The table below lists the mean nearest-neighbour distance, Fermi velocity and density of 11 crystals that contain zirconium, all calculated with WC in Quantum ESPRESSO 7.5.

| crystal | mean nearest-neighbour distance (Å) | mean Fermi velocity (×10⁵ m/s) | density (g/cm³) |
|---|---|---|---|
| ZrOs (CsCl type) | 2.817 | 9.3 | 13.575 |
| ZrWC (P3m1) | 2.184 | 2.1 | 11.186 |
| ZrWSi (P3m1) | 2.547 | 4.1 | 9.394 |
| ZrN (rock salt) | 2.280 | 10.2 | 7.367 |
| ZrNbN2 (P3m1) | 2.036 | 2.6 | 6.308 |
| ZrCo2Sn (Heusler) | 2.689 | 3.6 | 9.089 |
| Zr2Zn (I4/mmm) | 2.886 | 3.3 | 6.964 |
| ZrRh2Sn (Heusler) | 2.798 | 2.9 | 10.241 |
| ZrRuSi2 (P4/mmm) | 2.747 | 5.1 | 6.906 |
| ZrNi2Sn (Heusler) | 2.700 | 3.7 | 8.968 |
| ZrZn3 (Cu3Au type) | 2.829 | 4.3 | 7.453 |

In this table, density and mean nearest-neighbour distance do not appear to be related in any clear way.